**Elastic constant C12, elastic constant C44 and Young's modulus of crystals of space group Pm-3m**

This table gives calculated elastic constant C12, elastic constant C44 and Young's modulus for 19 crystals of space group Pm-3m. The method is PET-OMat-S, and the calculations were done in UPET. The mean atomic mass is given for reference. It is derived from the formula, not computed.

```
crystal  C12 (GPa)  C44 (GPa)  mean atomic mass (u)  Young's modulus (GPa)
Sc3AlSi          5       23.4                    38                     98
K3TeF            9       11.9                    53                     32
Ba3SrO4         42       36.3                    70                     97
Sc3InC          42       81.1                    52                    188
Sc3SnN          57       65.0                    54                    165
AlFe3B          59       68.0                    41                    245
S               67       18.2                    32                     65
SrCo3O4         84       60.3                    41                    166
Mn3GaN          94       62.1                    50                    185
Ti3TlN         112       36.4                    72                    102
Fe3HgC         115       55.1                    76                    174
ZnNi3C         119       40.9                    51                    175
CdNi3C         124       46.9                    60                    165
Co4C           128       62.9                    50                    226
Nb4CN3         129       69.9                    53                    298
TlCo3N         129       74.2                    79                    199
Ti4CN3         133      160.2                    31                    429
Ti3InN4        143      115.1                    39                    311
CdCu3O4        144       26.7                    46                     66
```

The Young's modulus is highest for Ti4CN3, at 429 GPa, and lowest for K3TeF, at 32 GPa. As a rule here, the elastic constant C44 is higher in crystals whose Young's modulus is higher.

ZnNi3C and Sc3SnN go against this. Although ZnNi3C has the higher Young's modulus of the two (175 GPa and 165 GPa), its elastic constant C44 of 40.9 GPa is lower than the 65.0 GPa of Sc3SnN. AlFe3B and Sc3InC form a further exception. For AlFe3B the Young's modulus is 245 GPa and for Sc3InC it is 188 GPa, so AlFe3B has the higher Young's modulus. Even so, the elastic constant C44 of AlFe3B, 68.0 GPa, is lower than that of Sc3InC, 81.1 GPa. Splitting the table helps here. The 3 crystals that contain titanium have a mean Young's modulus of 281 GPa, the others one of 159 GPa.